This memo reports the elastic constant C11, volume per atom and elastic constant C44 of 18 crystals of space group R-3. All values were calculated with PET-OMat-S using UPET 0.3.1.

| crystal | C11 (GPa) | volume per atom (Å³) | C44 (GPa) |
|---|---|---|---|
| TaW6 | 437.8 | 16.4 | 129.1 |
| Zr3Hf3C2N2 | 322.5 | 14.7 | 102.3 |
| Mn3RuSe8 | 301.9 | 16.8 | 136.7 |
| Zr3CN | 298.7 | 15.0 | 97.0 |
| Li2IrMoO6 | 266.4 | 10.3 | 120.2 |
| Li2IrWO6 | 256.3 | 10.4 | 115.7 |
| GaNiO3 | 247.0 | 9.9 | 11.3 |
| La2ScFeO6 | 246.0 | 12.8 | 47.3 |
| Ba2Zr2Ge3O12 | 218.6 | 12.8 | 48.8 |
| Mn3RuTe8 | 200.0 | 21.7 | 73.7 |
| MgRuO3 | 188.8 | 10.7 | 76.7 |
| NaNbO3 | 182.4 | 13.5 | 24.8 |
| TaAl10Cu | 130.9 | 16.1 | 28.2 |
| CdCoC2S6 | 124.1 | 17.3 | 12.2 |
| NiCu5Sn6 | 117.3 | 19.0 | 41.7 |
| ZnPtF6 | 56.2 | 13.2 | 36.2 |
| La3Co2 | 38.8 | 24.8 | 10.8 |
| VTlO3 | 19.7 | 25.0 | 3.1 |

The highest elastic constant C44 in the table belongs to Mn3RuSe8 (136.7 GPa). The lowest belongs to VTlO3 (3.1 GPa). As a rule, though not without exceptions, the crystals with the higher elastic constant C11 are also those with the higher elastic constant C44. The tendency is not followed by GaNiO3 and NiCu5Sn6. Here GaNiO3 has the higher elastic constant C11, 247.0 GPa compared with 117.3 GPa, while its elastic constant C44 of 11.3 GPa is lower than the value of 41.7 GPa for NiCu5Sn6. Averaged over the 3 crystals that contain ruthenium, the elastic constant C44 is 95.7 GPa. For the others, the average is 55.2 GPa.